Calculated band gaps for crystals of space group P-3m1 that contain oxygen

The numbers below are calculated, not measured: band gaps for 11 crystals of space group P-3m1 that contain oxygen, obtained with PBE in ABINIT 10.8.3. Before these calculations, the structures had been relaxed with a different method, PBEsol. Only the mean atomic mass is not a result of the calculations, since it is just the formula weight divided by the number of atoms.

| crystal | band gap (eV) | mean atomic mass (u) |
|---|---|---|
| GaInCu2O4 | 0.464 | 47.0 |
| Sc2O3 | 3.520 | 27.6 |
| ScGa2InO6 | 2.212 | 39.5 |
| AlGaCu2O4 | 1.371 | 36.0 |
| ScGaCu2O4 | 1.029 | 38.2 |
| Ba3CaRu2O9 | 0.000 | 53.2 |
| Mn2NiO3 | 0.000 | 36.1 |
| Lu2O3 | 3.968 | 79.6 |
| YbYAl2O6 | 0.000 | 41.2 |
| Hf2SnO6 | 2.619 | 63.5 |
| Ga2InBiO6 | 0.943 | 55.9 |

Band gap and mean atomic mass don't seem to be connected in any obvious way here.

Keep in mind that calculations like these do not tell you whether all of these crystals can be made. Some of them exist only on paper.